## Ionisation energy, electron affinity and band gap of sheets that contain selenium

Calculations with r2SCAN+rVV10 in the unnamed plane-wave code give the ionisation energy, electron affinity and band gap of the 8 sheets that contain selenium shown in the table. Before the calculations, each structure was relaxed using PBE+D3(BJ).

```
crystal            form  ionisation energy (eV)  electron affinity (eV)  band gap (eV)
Sb2Se3     single layer                   5.356                     4.3           1.04
Re3Se4Cl       2 layers                   6.571                     5.3           1.26
Zr3HfSe8       3 layers                   5.833                     5.3           0.53
BiSbTe2Se      2 layers                   5.126                     4.4           0.69
Hf4Se3S5       3 layers                   6.223                     5.2           1.02
Ga3SeS2        2 layers                   6.023                     3.8           2.20
InSe       single layer                   6.313                     4.3           2.04
Ga3Te2Se   single layer                   5.356                     3.5           1.88
```

The electron affinity and the band gap tend to run in opposite directions: where the electron affinity is larger, the band gap is usually smaller. An exception: Re3Se4Cl has a larger electron affinity than BiSbTe2Se (5.3 eV and 4.4 eV), but the band gap of Re3Se4Cl, 1.26 eV, is larger than that of BiSbTe2Se, 0.69 eV. The band gap ranges from 0.53 eV for Zr3HfSe8 to 2.20 eV for Ga3SeS2.